Minimum direct gaps for a set of crystals with the wurtzite structure

Calculations with B3LYP in VASP 6.6.1 provide the minimum direct gaps of the 8 crystals with the wurtzite structure shown in the table below. The crystal structures had been relaxed beforehand with PBEsol. It should be kept in mind that the mean atomic mass is determined by the formula, not by the calculations.

| crystal | minimum direct gap (eV) | mean atomic mass (u) |
|---|---|---|
| BN | 10.46 | 12.4 |
| AlN | 6.15 | 20.5 |
| BP | 4.25 | 20.9 |
| GaN | 3.63 | 41.9 |
| CdO | 1.46 | 64.2 |
| SnC | 2.26 | 65.4 |
| ZnSe | 2.81 | 72.2 |
| ZnTe | 2.58 | 96.5 |

A higher mean atomic mass is, for the most part, accompanied by a smaller minimum direct gap. ZnSe departs from this trend. Its mean atomic mass is higher than that of CdO (72.2 u against 64.2 u), yet its minimum direct gap is larger (2.81 eV against 1.46 eV).